For 14 crystals that contain vanadium, the degree of spin polarisation near the Fermi level, net spin moment per atom and density of states near the Fermi level were calculated with PBE+U, using GPAW, and are summarised in the table. Structures relaxed previously with PBEsol were used for these calculations.

| crystal | structure | degree of spin polarisation (%) | net moment per atom (μB) | DOS within 0.2 eV of the Fermi level (states/eV per atom) |
|---|---|---|---|---|
| VCuSeO | Pmm2 | 92.97 | 0.50 | 0.040 |
| Sr2VBiO6 | P4/mmm | 2.65 | 0.10 | 0.051 |
| Sr2VSbO6 | P4/mmm | 77.87 | 0.19 | 0.144 |
| La2VCoO6 | P4/mmm | 1.74 | 0.54 | 0.327 |
| VCuSeS | Pmm2 | 99.99 | 0.50 | 0.080 |
| VO2 | rutile | 100.00 | 0.33 | 0.597 |
| CaVPbO4 | I4mm | 92.66 | 0.14 | 0.173 |
| VCuTeO | P4/nmm | 56.52 | 0.52 | 0.256 |
| VGaSe4 | Cmmm | 13.74 | 0.14 | 0.529 |
| La2VCoS6 | P4/mmm | 33.76 | 0.22 | 0.214 |
| Rb2KVF6 | Fm-3m | 100.00 | 0.20 | 0.753 |
| La2VCoSe6 | P4/mmm | 39.14 | 0.24 | 0.354 |
| VPb2SbO6 | Amm2 | 69.05 | 0.18 | 0.139 |
| VCuTeSe | Pmm2 | 97.35 | 0.50 | 0.135 |

The largest net spin moment per atom in the table is found for La2VCoO6 (0.54 μB), the smallest for Sr2VBiO6 (0.10 μB). No clear relation between the degree of spin polarisation near the Fermi level and the net spin moment per atom is found in this table. If the table is divided, the 4 crystals that contain copper give a mean net spin moment per atom of 0.51 μB, and the others give 0.23 μB. With one element moved down its group and the rest kept, the net spin moment per atom varies without a consistent direction (La2VCoO6 0.54 μB, La2VCoS6 0.22 μB, La2VCoSe6 0.24 μB). Calculations of this kind do not show whether all of these crystals can be made, and some of them exist only on paper.